# Crystals of three elements: degree of spin polarisation near the Fermi level, net spin moment per atom and density of states near the Fermi level

In this exercise we look at 8 crystals of three elements. Their degree of spin polarisation near the Fermi level, net spin moment per atom and density of states near the Fermi level were calculated with r2SCAN, using VASP, and are listed in the table. Before these calculations, the structures had been relaxed with another method, rev-vdW-DF2. The mean atomic mass is not a result of the calculations. It follows directly from the formula.

```
crystal	degree of spin polarisation (%)	mean atomic mass (u)	net moment per atom (μB)	DOS within 0.2 eV of the Fermi level (states/eV per atom)
Cr2SbTe2 (P6_3/mmc)	41.4	96.19	1.11	0.291
NbFeTe4 (P2/m)	2.7	109.86	0.37	0.570
ZrTiCl6 (P-31m)	75.8	43.97	0.07	0.419
NbFeS4 (P2/m)	66.8	46.17	0.18	0.390
Mn2PI (P3m1)	73.2	66.94	2.39	0.608
MnGa2S4 (R3m)	21.6	46.09	0.65	0.187
PtReTe4 (P2/m)	0.3	148.62	0.22	0.522
MnSnN2 (P3m1)	43.9	50.42	0.72	0.243
```

Of all the crystals listed, ZrTiCl6 has the highest degree of spin polarisation near the Fermi level (75.8 %) and PtReTe4 the lowest (0.3 %). In most cases, a crystal with a higher mean atomic mass has a lower degree of spin polarisation near the Fermi level. Against this tendency, Mn2PI has a higher mean atomic mass than MnGa2S4 (66.94 u against 46.09 u) and still a higher degree of spin polarisation near the Fermi level (73.2 % against 21.6 %).